Band gap and effective electron mass of crystals of space group P6/mmm that contain oxygen

In this exercise we look at 6 crystals of space group P6/mmm that contain oxygen. Their band gap and effective electron mass were calculated with PBEsol, using VASP, and are listed in the table.

| crystal | band gap (eV) | electron mass (mₑ) |
|---|---|---|
| KAl4IO6 | 1.598 | 0.335 |
| NaBi4IO6 | 1.904 | 0.323 |
| KBi4IO6 | 1.962 | 0.333 |
| KAs4IO6 | 2.424 | 0.374 |
| KAs4BrO6 | 2.974 | 0.384 |
| KAs4ClO6 | 3.320 | 0.391 |

On the whole, the band gap is larger where the effective electron mass is larger. KAl4IO6 goes against this tendency. Its effective electron mass is larger than that of NaBi4IO6 (0.335 mₑ against 0.323 mₑ), yet its band gap, 1.598 eV, is smaller than the 1.904 eV of NaBi4IO6. Splitting the table, the 3 crystals that contain arsenic give a mean effective electron mass of 0.383 mₑ and the remaining ones 0.330 mₑ. The series KAs4ClO6 0.391 mₑ, KAs4BrO6 0.384 mₑ, KAs4IO6 0.374 mₑ replaces one element by the next in its group, and each step lowers the effective electron mass.

Calculations of this kind do not show whether all of these crystals can be made, and some of them exist only on paper.